## Calculated surface energy, band gap and ionisation energy for films that contain strontium

The table below gives the surface energy, band gap and ionisation energy of 12 films that contain strontium, as calculated with PBEsol in Quantum ESPRESSO 7.5.

```
crystal           crystal structure    film  surface energy (J/m²)  band gap (eV)  ionisation energy (eV)
SrCl2(111)                 fluorite   4.0 Å                    0.2           5.06                     7.2
Sr2HfSnO6(100)                 I4/m  11.4 Å                    1.3           2.75                     6.1
SrHfO3(001)                    Pnma  11.5 Å                    1.3           3.82                     5.8
SrBrF(100)                   P4/nmm   6.3 Å                    0.5           3.87                     5.5
SrZnO2(001)                    Pnma  16.9 Å                    1.1           1.97                     5.3
Sr2TiO4(001)                 I4/mmm  18.8 Å                    0.7           2.02                     4.1
SrAlGeH(11-20)                 P3m1   8.5 Å                    1.0           0.52                     4.0
SrAl2InSb(11-20)               P3m1   4.5 Å                    0.5           0.54                     4.0
BaSrTiO4(100)                  I4mm   7.9 Å                    0.9           2.38                     3.8
Sr3As4(010)                    Fdd2   8.9 Å                    0.6           0.65                     3.3
SrO(110)                  rock salt   7.2 Å                    1.2           1.92                     3.2
BaSr2O3(10-10)                P-3m1  12.8 Å                    1.3           0.60                     2.6
```

A tendency can be seen for the ionisation energy to be higher where the band gap is larger. An exception is seen with SrO(110) and SrAlGeH(11-20): SrO(110) has the larger band gap (1.92 eV against 0.52 eV), yet its ionisation energy (3.2 eV) is lower than that of SrAlGeH(11-20) (4.0 eV). Of all crystals listed, SrCl2(111) has the largest band gap, at 5.06 eV, and SrAlGeH(11-20) the smallest, at 0.52 eV.